Calculated density of states near the Fermi level and substitution energy of point defects in crystals that contain palladium

None of the numbers below were measured. The density of states near the Fermi level and substitution energy of these 14 point defects in crystals that contain palladium were calculated with r2SCAN in VASP 6.6.1.

| crystal | crystal structure | defect | DOS within 0.4 eV of the Fermi level (states/eV per atom) | substitution energy (eV) |
|---|---|---|---|---|
| CoNiPdSi6 | P3m1 | Pt-doped, cell of 36 atoms | 0.170 | -0.22 |
| PdPtGe | P-62m | Al-doped, cell of 27 atoms | 0.255 | -1.00 |
| NiPdSi2 | Pmn2_1 | Fe-doped, cell of 32 atoms | 0.272 | 0.27 |
| AlPd | CsCl type | Cd-doped, cell of 32 atoms | 0.315 | 1.00 |
| PdSi | P2_13 | As-doped, cell of 32 atoms | 0.352 | 0.32 |
| ZrPd7As2 | I4/mmm | Au-doped, cell of 30 atoms | 0.438 | 0.68 |
| MnPd | CsCl type | Cu-doped, cell of 32 atoms | 0.454 | 0.54 |
| HfPd2 | I4/mmm | Pt-doped, cell of 27 atoms | 0.497 | -0.62 |
| PdSe2 | Pa-3 | Br-doped, cell of 24 atoms | 0.541 | 0.26 |
| ZnPd6Pb | P4/mmm | Al-doped, cell of 32 atoms | 0.757 | -1.29 |
| ThPd | Pnma | Au-doped, cell of 32 atoms | 0.827 | 0.14 |
| BaPd5 | P6/mmm | Cs-doped, cell of 36 atoms | 0.871 | 3.14 |
| MgPd2Pt5 | I4/mmm | Ag-doped, cell of 32 atoms | 0.872 | 0.19 |
| Pd | fcc | Li-doped, cell of 27 atoms | 1.554 | -1.20 |

Of all the crystals here, Li-doped Pd has the highest density of states near the Fermi level (1.554 states/eV per atom) and Pt-doped CoNiPdSi6 the lowest (0.170 states/eV per atom). Whatever the substitution energy, the density of states near the Fermi level seems to go its own way in this table. Averaged over the 3 crystals that contain silicon, the density of states near the Fermi level is 0.265 states/eV per atom. Averaged over all the others, it is 0.671 states/eV per atom. These are neutral defects, and any atom added or removed is exchanged with its pure element.